**Crystals of space group C2/m compared by maximum zone-centre phonon frequency without LO shift, volume per atom and Debye temperature**

This table covers 12 crystals of space group C2/m. It shows maximum zone-centre phonon frequency without LO shift, volume per atom and Debye temperature. Each value is a PBEsol result from the unnamed code.

| crystal | max. phonon at Γ, no LO shift (cm⁻¹) | volume per atom (Å³) | elastic Debye temperature (K) |
|---|---|---|---|
| Cs2CuAuO2 | 604 | 27.42 | 116.12 |
| Ru3OsSb8 | 245 | 21.08 | 358.97 |
| NaLiAl2O4 | 688 | 8.85 | 856.74 |
| Al5Cu | 351 | 15.22 | 421.42 |
| CdSn5Se6 | 143 | 25.75 | 222.72 |
| LiAsSe2 | 263 | 20.54 | 238.87 |
| Y2ScAg3O6 | 619 | 15.24 | 326.14 |
| Y2Si2S7 | 527 | 23.72 | 316.94 |
| W3Mo5N8 | 636 | 9.84 | 697.87 |
| Ta6C5 | 732 | 11.80 | 517.99 |
| Ba2SrSi6 | 416 | 23.93 | 352.37 |
| TaCo2N3 | 626 | 8.73 | 488.68 |

In most cases, the Debye temperature is lower when the volume per atom is larger. This is a tendency, not a law. One exception is Ba2SrSi6 compared with LiAsSe2. The volume per atom of Ba2SrSi6 is larger (23.93 Å³ against 20.54 Å³). Its Debye temperature, 352.37 K, is still higher than the 238.87 K of LiAsSe2. Compare the two ends. NaLiAl2O4 shows the highest Debye temperature, 856.74 K. Cs2CuAuO2 shows the lowest Debye temperature, 116.12 K. NaLiAl2O4 and TaCo2N3 have nearly the same volume per atom, 8.85 Å³ and 8.73 Å³. Their Debye temperature differs clearly: 856.74 K against 488.68 K.